Every value in the table below is a calculated one: UPET 0.3.1 was used with PET-MAD-S 1.6 to obtain the surface energy and mean nearest-neighbour distance of 10 films that contain magnesium.

| crystal | crystal structure | film | surface energy (J/m²) | mean nearest-neighbour distance (Å) |
|---|---|---|---|---|
| Mg3Cu5(010) | Amm2 | 12.0 Å | 1.5 | 2.54 |
| Mg4ZnS5(100) | C2/m | 15.9 Å | 1.3 | 2.45 |
| MgAl2InSi2(100) | Pmn2_1 | 6.0 Å | 0.7 | 2.64 |
| Mg6SiGeSn(100) | Imm2 | 4.6 Å | 0.7 | 2.69 |
| SrCaMg4(10-10) | P6_3mc | 11.0 Å | 0.6 | 3.28 |
| MgZnF4(100) | Cmmm | 6.5 Å | 0.6 | 1.95 |
| Mg2Bi(010) | Amm2 | 5.3 Å | 0.5 | 3.03 |
| Mg3Bi(111) | Cu3Au type | 13.2 Å | 0.5 | 3.20 |
| MgHgS2(11-20) | R3m | 4.1 Å | 0.3 | 2.37 |
| MgZn2Te3(11-20) | P3m1 | 4.4 Å | 0.3 | 2.60 |

SrCaMg4(10-10) stands out with the largest mean nearest-neighbour distance in the table (3.28 Å), while the smallest mean nearest-neighbour distance belongs to MgZnF4(100) (1.95 Å). In this table the surface energy and the mean nearest-neighbour distance show no clear relation to each other.